**Table of lattice parameter b and band gap for crystals of space group Pm**

The table below lists the lattice parameter b and band gap of 7 crystals of space group Pm. All values were calculated with PW91 in GPAW.

\begin{tabular}{lrr}
\hline
crystal & b (Å) & band gap (eV) \\
\hline
MgZn2CdO4 & 3.3485 & 0.77 \\
KScHfSnO6 & 3.5113 & 2.62 \\
Ga5InAs3P3 & 4.0427 & 0.47 \\
Al4Sb2AsP & 4.1796 & 0.75 \\
Ga4Sb2AsP & 4.1797 & 0.00 \\
Ga6Sb3AsP2 & 4.1824 & 0.00 \\
Ga5InSb3P3 & 4.1992 & 0.00 \\
\hline
\end{tabular}

Averaged over the 4 crystals that contain gallium, the band gap is 0.12 eV. For the remaining crystals the mean is 1.38 eV. On the whole, the crystals with the larger lattice parameter b are those with the smaller band gap. KScHfSnO6 and MgZn2CdO4 form an exception. The lattice parameter b of KScHfSnO6 (3.5113 Å) is larger than that of MgZn2CdO4 (3.3485 Å). Even so, the band gap of KScHfSnO6 (2.62 eV) is larger than that of MgZn2CdO4 (0.77 eV). Calculations with PW91 usually underestimate band gaps compared with measurement. The calculations leave open whether each of these crystals can be made. Some exist only as proposals on paper.